Volume per atom and formation energy across a set of crystals of space group Amm2 that contain silicon

The table lists 13 crystals of space group Amm2 that contain silicon together with their volume per atom and formation energy, as calculated with PBE in VASP. The mean atomic mass is not a calculated result. It follows directly from the formula.

```
crystal      mean atomic mass (u)  volume per atom (Å³)  formation energy (eV/atom)
Si3Ge4Pb                       73                 24.39                       0.160
HfWSi4                         79                 15.23                      −0.206
TiWSi4                         57                 14.17                      −0.217
NbWSi2Ge2                      80                 15.07                      −0.236
ZrWSi4                         65                 15.44                      −0.253
La2CdSi                       105                 28.89                      −0.460
V5Fe5Si6                       44                 12.03                      −0.476
Sm5Ni17Si8                     66                 14.43                      −0.649
Sc3CuAu2Si3                    75                 16.95                      −0.736
Ho2NiPt7Si                    162                 17.94                      −0.786
Hf3CoNiSi3                     92                 15.26                      −0.856
Si2GeSnO8                      31                  9.64                      −1.974
ZrSiPb2O6                      63                 13.88                      −2.257
```

Where the volume per atom is larger, the mean atomic mass is usually higher too. The trend does not hold for Si3Ge4Pb compared with Hf3CoNiSi3. With 24.39 Å³ against 15.26 Å³, Si3Ge4Pb has the larger volume per atom, but its mean atomic mass of 73 u is lower than that of Hf3CoNiSi3, which is 92 u.

The volume per atom is largest for La2CdSi and smallest for Si2GeSnO8, with values of 28.89 Å³ and 9.64 Å³. Here is the volume per atom along one group: TiWSi4 14.17 Å³, ZrWSi4 15.44 Å³, HfWSi4 15.23 Å³. It neither rises nor falls all the way. These calculations don't settle whether each crystal can be made. A few of them exist only on paper so far.